For 6 films with (101) faces, the net spin moment per atom and density of states near the Fermi level were calculated at the PBE level using CP2K 2026.2. The results are collected in the following table. Structural relaxation was carried out separately, with PBEsol, prior to these calculations.

```
crystal,crystal structure,film,net moment per atom (μB),DOS within 0.2 eV of the Fermi level (states/eV per atom)
LaCo2P2(101),I4/mmm,7.1 Å,0.0,0.59
SrCo2P2(101),I4/mmm,10.6 Å,0.0,0.64
Al2Fe3Ni5(101),–,"10 Å, Al at the surface",1.0,0.64
MnSn2(101),I4/mcm,6.2 Å,0.9,0.68
Fe2B(101),I4/mcm,6.4 Å,1.4,0.71
BaMn2P2(101),I4/mmm,3.6 Å,1.2,0.81
```

At one end of the density of states near the Fermi level range stands BaMn2P2(101) with 0.81 states/eV per atom. At the other end stands LaCo2P2(101) with 0.59 states/eV per atom. Crystals with a larger net spin moment per atom tend to have a higher density of states near the Fermi level as well. An exception: Al2Fe3Ni5(101) has a larger net spin moment per atom than MnSn2(101) (1.0 μB and 0.9 μB), but the density of states near the Fermi level of Al2Fe3Ni5(101), 0.64 states/eV per atom, is lower than that of MnSn2(101), 0.68 states/eV per atom.